**Point defects in crystals that contain oxygen: maximum shift of a host atom and gap between filled and empty levels**

The table below gives calculated maximum shift of a host atom and gap between filled and empty levels for 9 point defects in crystals that contain oxygen, obtained with PBEsol as implemented in VASP.

| crystal | crystal structure | defect | max. shift of a host atom (Å) | gap between filled and empty levels (eV) |
|---|---|---|---|---|
| ScGaCu2O4 | P-3m1 | Sc interstitial, cell of 33 atoms | 2.143 | 0.00 |
| ZnCO3 | R-3c | Zn-on-C antisite, cell of 40 atoms | 0.472 | 0.00 |
| SiO2 | C2 | O vacancy (site 3 of 5), cell of 23 atoms | 0.399 | 4.82 |
| AlIn3O6 | R3 | H interstitial, cell of 41 atoms | 0.248 | 0.00 |
| Zr2HfTiO8 | I-4 | Ti interstitial, cell of 25 atoms | 0.222 | 0.38 |
| TiO2 | P2_1/c | O vacancy (3-fold site), cell of 23 atoms | 0.213 | 0.00 |
| HfTi2GeO8 | Pmmm | O vacancy (next to 2 Ge and 1 Ti), cell of 35 atoms | 0.210 | 0.00 |
| KLaO2 | R-3m | K vacancy, cell of 27 atoms | 0.129 | 0.00 |
| MgTaNbO6 | P4_2nm | Ta-on-Nb antisite, cell of 36 atoms | 0.006 | 2.56 |

Across these entries, gap between filled and empty levels does not follow maximum shift of a host atom in any obvious way.